The following table contains the calculated Young's modulus, mean nearest-neighbour distance and Poisson's ratio for 6 crystals that contain silver. All values were obtained with r2SCAN in VASP.

| crystal | structure | Young's modulus (GPa) | mean nearest-neighbour distance (Å) | Poisson's ratio |
|---|---|---|---|---|
| AgNbO3 | C2/m | 61.55 | 1.956 | 0.35 |
| CuAgBi2O4 | P-6m2 | 53.48 | 2.049 | 0.41 |
| Al2GaAg3S6 | P31m | 82.78 | 2.413 | 0.33 |
| InTlAg2S4 | I-4 | 38.45 | 2.511 | 0.39 |
| AgPtW3Mo3 | Pmmm | 293.09 | 2.797 | 0.32 |
| AgInTe2 | P4/mmm | 63.89 | 2.984 | 0.31 |

Crystals with a higher Poisson's ratio generally had a smaller mean nearest-neighbour distance, although the trend was not strict. Compared with AgNbO3, CuAgBi2O4 had a higher Poisson's ratio (0.41 against 0.35) but a larger mean nearest-neighbour distance (2.049 Å against 1.956 Å), contrary to the trend. The mean nearest-neighbour distance ranged from 1.956 Å for AgNbO3 to 2.984 Å for AgInTe2.

Calculations of this kind do not show whether all of these crystals can be made, and some of them exist only on paper.